Crystals of the Cu3Au type: transverse speed of sound and lattice parameter a

The entries in the table are the transverse speed of sound and lattice parameter a of 14 crystals of the Cu3Au type, computed with PBEsol in VASP. The column with the mean atomic mass is taken from the formula of each crystal rather than computed.

| crystal | mean atomic mass (u) | transverse speed of sound (km/s) | a (Å) |
|---|---|---|---|
| Ni3Ge | 62.2 | 3.23 | 3.5259 |
| NbCo3 | 67.4 | 3.88 | 3.5830 |
| Mg3Hg | 68.4 | 1.86 | 4.3553 |
| LiAg3 | 82.6 | 1.87 | 3.9934 |
| TiPd3 | 91.8 | 3.08 | 3.8659 |
| Cu3Ir | 95.7 | 2.25 | 3.6458 |
| Zn3Au | 98.3 | 1.49 | 3.8823 |
| Ru3Sb | 106.2 | 2.50 | 3.9030 |
| InPd3 | 108.5 | 2.06 | 3.9705 |
| ZrIn3 | 108.9 | 1.63 | 4.4365 |
| Pd3Sn | 109.5 | 2.42 | 3.9742 |
| NaHg3 | 156.2 | 0.89 | 4.5309 |
| MnPt3 | 160.0 | 2.39 | 3.8720 |
| InPt3 | 175.0 | 2.04 | 3.9930 |

On the whole, the lattice parameter a is smaller where the transverse speed of sound is higher. InPt3 and Zn3Au go against this trend. InPt3 has the higher transverse speed of sound of the two (2.04 km/s against 1.49 km/s), yet its lattice parameter a, 3.9930 Å, is larger than that of Zn3Au, 3.8823 Å. A further exception is found for Ru3Sb and Cu3Ir. The transverse speed of sound of Ru3Sb is higher (2.50 km/s against 2.25 km/s), yet its lattice parameter a is larger (3.9030 Å against 3.6458 Å). Of the crystals listed, NbCo3 has the highest transverse speed of sound, 3.88 km/s, and NaHg3 the lowest, 0.89 km/s.